Calculated values of formation energy and volume per atom across crystals of three elements

Below we give the formation energy and volume per atom for 19 crystals of three elements, as calculated with rev-vdW-DF2 in VASP.

```
crystal	structure	formation energy (eV/atom)	volume per atom (Å³)
Ni3GeO4	Cm	-0.78	9.84
Co3Ni2Cu	P-3m1	0.01	10.77
MgZn3O4	Cm	-1.53	12.17
MgGe2O3	P4mm	-1.61	15.23
VClO	Pmmn	-1.97	16.18
TiMoS4	P-6m2	-1.17	18.33
AlB5As6	Amm2	0.47	19.43
GaCI	P-3m1	0.18	19.90
WMo2Se6	Cm	-0.64	20.53
Al3B5As8	Pmm2	0.43	20.87
GePbS2	Pmc2_1	-0.52	23.32
Ge4TeSe3	P4mm	-0.20	24.07
CdGe2Cl6	P-3m1	-1.02	25.38
WMoTe4	P-6m2	-0.15	25.41
GeSn3Se8	P-3m1	-0.28	25.43
Hf2NbTe6	P-31m	-0.66	28.32
MgCdSe2	P4mm	-0.47	28.97
Na2ICl	Amm2	-1.64	29.70
Sb2Te2Se	P-1	-0.17	30.82
```

The formation energy and the volume per atom show no clear relation in this table. MgGe2O3 and Na2ICl show that a similar formation energy (-1.61 eV/atom, -1.64 eV/atom) does not imply a similar volume per atom (15.23 Å³, 29.70 Å³).